Calculated ionisation energy, mean nearest-neighbour distance, minimum direct gap and electron affinity for films that contain antimony

Here are 18 films that contain antimony. For each one the table gives the ionisation energy, mean nearest-neighbour distance, minimum direct gap and electron affinity. These are calculated values, from PBEsol runs in VASP.

```
crystal,crystal structure,film,ionisation energy (eV),mean nearest-neighbour distance (Å),minimum direct gap (eV),electron affinity (eV)
Al2Ga3Sb4As(100),Imm2,4.3 Å,4.92,2.558,0.768,4.2
Ga2SbP(11-20),P3m1,6.1 Å,5.03,2.409,0.778,4.7
Al5Sb2P3(100),I-4m2,8.1 Å,4.92,2.410,0.850,4.4
NaSbTe2(11-20),R-3m,6.5 Å,4.36,3.041,0.173,4.2
Bi2Sb2Te3Se3(010),C2/m,4.2 Å,4.79,2.686,1.307,3.5
In5SbP4(11-20),R3m,4.2 Å,5.26,2.517,1.756,3.7
Al3SbPN(010),Cm,7.3 Å,5.02,2.073,0.987,4.0
AlGa2SbAs2(100),Imm2,4.1 Å,4.95,2.443,0.983,4.0
Al2SbP(11-20),R3m,8.2 Å,5.16,2.427,1.151,4.3
InSb(10-10),wurtzite,4.0 Å,4.85,2.804,1.384,3.7
In3Sb2As(11-20),P3m1,6.8 Å,4.72,2.730,0.552,4.5
Al4GaSb3P2(11-20),R3m,8.3 Å,5.02,2.495,1.055,4.3
Ga2InSb2P(010),Imm2,4.3 Å,4.50,2.520,0.216,4.3
Sb4Te3Se3(010),C2/m,4.2 Å,5.06,2.642,1.352,3.7
SrZn2SbAs(11-20),P3m1,6.5 Å,3.85,2.637,0.587,3.3
Al5SbAs3P(010),Cm,8.1 Å,5.35,2.425,1.060,4.3
Sn2Sb2Te5(010),Cm,12.4 Å,4.50,2.900,0.506,4.1
Li9BiSb2(001),Immm,20.8 Å,3.79,2.775,0.709,3.1
```

Here minimum direct gap and ionisation energy mostly rise together. A larger minimum direct gap usually comes with a higher ionisation energy. Bi2Sb2Te3Se3(010) and Ga2SbP(11-20) break the pattern. With 1.307 eV against 0.778 eV, Bi2Sb2Te3Se3(010) has the larger minimum direct gap. Its ionisation energy of 4.79 eV is lower than the 5.03 eV of Ga2SbP(11-20). The mean ionisation energy is 5.03 eV for the 8 crystals that contain phosphorus, and 4.58 eV for the rest.